Computed distance to the site's neighbours and change in volume per atom for mercury-doped crystals

In the following table, 17 mercury-doped crystals are compared by their distance to the site's neighbours and change in volume per atom, as calculated with CHGNet 0.3.0 in the chgnet package.

```
crystal      crystal structure                      defect  mean distance to neighbours (Å)  change in volume (%)
ZnS                     P6_3mc  Hg-doped, cell of 48 atoms                           2.5424                 1.383
Al3Ga2InSb6               P3m1  Hg-doped, cell of 36 atoms                           2.8279                 0.521
Li3Al2GaO6                C2/m  Hg-doped, cell of 36 atoms                           2.2222                 5.546
Al3GaP4                  P-43m  Hg-doped, cell of 32 atoms                           2.5634                 1.364
CuAuO                     Cmme  Hg-doped, cell of 24 atoms                           2.3562                 4.011
LiVNiO4                   Cmcm  Hg-doped, cell of 28 atoms                           2.3271                 4.567
Mg3Cd5Te8                 Amm2  Hg-doped, cell of 32 atoms                           2.9049                 0.090
GaIn3As4                   R3m  Hg-doped, cell of 32 atoms                           2.6824                -0.010
Al2In3AsP4                  Cm  Hg-doped, cell of 30 atoms                           2.5851                 0.050
LaYAl2O6                   R32  Hg-doped, cell of 40 atoms                           2.2042                 4.955
Al3Ga4As7                  R3m  Hg-doped, cell of 42 atoms                           2.6631                 1.334
In2Cd3SnO8                  Cm  Hg-doped, cell of 28 atoms                           2.5737                 1.493
AlGa4As5                   R3m  Hg-doped, cell of 30 atoms                           2.6541                 2.057
AlGaIn2P4                  R3m  Hg-doped, cell of 32 atoms                           2.5729                 1.594
AlAs               zinc blende  Hg-doped, cell of 54 atoms                           2.6711                 0.756
MgCuSb            half-Heusler  Hg-doped, cell of 24 atoms                           2.8872                 3.681
InGaZnO4                   R3m  Hg-doped, cell of 28 atoms                           2.1948                 3.771
```

A larger distance to the site's neighbours tends to go with a smaller change in volume per atom, although the relation is not strict. Against this tendency, the change in volume per atom of Hg-doped MgCuSb is larger than that of Hg-doped Al2In3AsP4, 3.681 % as opposed to 0.050 %, even though Hg-doped MgCuSb has the larger distance to the site's neighbours of the two (2.8872 Å as opposed to 2.5851 Å).